Below are volume per atom, density, effective hole mass and minimum direct gap for 6 crystals of space group P6_3mc that contain phosphorus. All numbers come from our own PBEsol calculations in VASP.

```
crystal	volume per atom (Å³)	density (g/cm³)	hole mass (mₑ)	minimum direct gap (eV)
CaAlPO	17.29	2.7	0.4	2.92
AlGa2P3	20.22	3.5	0.3	1.54
LiAlPF	13.30	2.6	0.3	1.66
KSnP	28.84	3.6	0.4	0.92
Al3As2P	22.07	3.3	0.3	1.78
Ga3As2P	21.77	5.0	0.1	0.73
```

- We see a general tendency for a larger minimum direct gap to go with a lower density.
- CaAlPO and LiAlPF do not fit the tendency. With the larger minimum direct gap (2.92 eV against 1.66 eV), CaAlPO still has the higher density (2.7 g/cm³ against 2.6 g/cm³).
- The minimum direct gap spans from 0.73 eV for Ga3As2P to 2.92 eV for CaAlPO.